### Point defects in crystals that contain nitrogen: calculated substitution energy and maximum gap near the Fermi level

All entries in the table below, the substitution energy and maximum gap near the Fermi level of 10 point defects in crystals that contain nitrogen, are results of calculations with PBE performed in Quantum ESPRESSO 7.5.

\begin{tabular}{lrrrr}
\hline
crystal & crystal structure & defect & substitution energy (eV) & max. gap near the Fermi level (eV) \\
\hline
Al5Ga2InN8 & P-42m & Hg-doped, cell of 32 atoms & 6.9 & 1.5 \\
MgSiN2 & R-3m & In-doped, cell of 28 atoms & 6.1 & 3.1 \\
YScN2 & P3m1 & Cd-doped, cell of 36 atoms & 5.8 & 0.5 \\
Na3BN2 & P2\_1/c & Hg-doped, cell of 24 atoms & 5.5 & 0.9 \\
YScInN3 & P3m1 & Sr-doped, cell of 24 atoms & 3.6 & 1.3 \\
Al2GaN3 & P6\_3mc & Sn-doped, cell of 48 atoms & 3.5 & 2.4 \\
ScGaN2 & R-3m & Ge-doped, cell of 28 atoms & 1.7 & 1.5 \\
Si5Ge7N16 & P1 & O-doped, cell of 28 atoms & -0.4 & 1.8 \\
Zr3Sn3N8 & R-3m & O-doped, cell of 28 atoms & -2.0 & 1.4 \\
GaInN2 & P3m1 & Sc-doped, cell of 36 atoms & -3.6 & 0.6 \\
\hline
\end{tabular}

Of the crystals in the table, Hg-doped Al5Ga2InN8 has the highest substitution energy, at 6.9 eV, and Sc-doped GaInN2 the lowest, at -3.6 eV. In this table, the maximum gap near the Fermi level and the substitution energy show no clear relation to each other. The energies listed are for neutral defects, where atoms are exchanged with the pure elements.